Calculations with PBE in the unnamed plane-wave code provided the minimum optical phonon frequency and mean nearest-neighbour distance of the 9 crystals that contain antimony listed here. The mean atomic mass is not a calculated result but follows directly from the formula.

| crystal | min. optical phonon at Γ (cm⁻¹) | mean atomic mass (u) | mean nearest-neighbour distance (Å) |
|---|---|---|---|
| Li2NbSbO6 (R-3) | 105 | 32.5 | 1.986 |
| K4TaSbO6 (P3) | 58 | 46.3 | 2.206 |
| La2SbClF2 (P4mm) | 47 | 78.8 | 2.754 |
| KSbSe2 (P2/c) | 26 | 79.7 | 2.774 |
| GaInSbP (P3m1) | 39 | 84.3 | 2.594 |
| Ge3Sb4 (P6_3/m) | -49 | 100.7 | 2.738 |
| Ga5BiSb4 (I-4m2) | 35 | 104.5 | 2.705 |
| GaInSb2 (P3m1) | 33 | 107.0 | 2.744 |
| Sn3Sb4 (P6_3/m) | -44 | 120.5 | 2.913 |

Crystals with a higher minimum optical phonon frequency mostly have a lower mean atomic mass. Ga5BiSb4 and KSbSe2 run against this tendency. The minimum optical phonon frequency is 35 cm⁻¹ for Ga5BiSb4 and 26 cm⁻¹ for KSbSe2, but the mean atomic mass of Ga5BiSb4, 104.5 u, is higher than that of KSbSe2, 79.7 u. Li2NbSbO6 shows the highest minimum optical phonon frequency in the table, 105 cm⁻¹, while Ge3Sb4 shows the lowest, -49 cm⁻¹. Negative entries in the phonon table denote imaginary frequencies. Their presence indicates that the structure is not stable in this form.